### Net spin moments per atom for a set of crystals that contain antimony

Using LDA in Quantum ESPRESSO, I worked out the net spin moments per atom for 6 crystals that contain antimony, and these calculated values make up the table below. The geometries come from an earlier relaxation with PBE. The column for mean atomic mass follows from the formula alone and did not need any calculation.

| crystal | structure | mean atomic mass (u) | net moment per atom (μB) |
|---|---|---|---|
| LaCrSb3 | Pbcm | 111.2 | 0.431 |
| BaMnSb2 | I4/mmm | 108.9 | 0.985 |
| CrSb2 | Pnn2 | 98.5 | 0.000 |
| CaMnSb2 | I4/mmm | 84.6 | 0.826 |
| Fe2BiSbO6 | Cm | 53.8 | 0.984 |
| CoSbO3 | P4mm | 45.7 | 0.800 |

Knowing the mean atomic mass of a crystal in this table does not say much about its net spin moment per atom.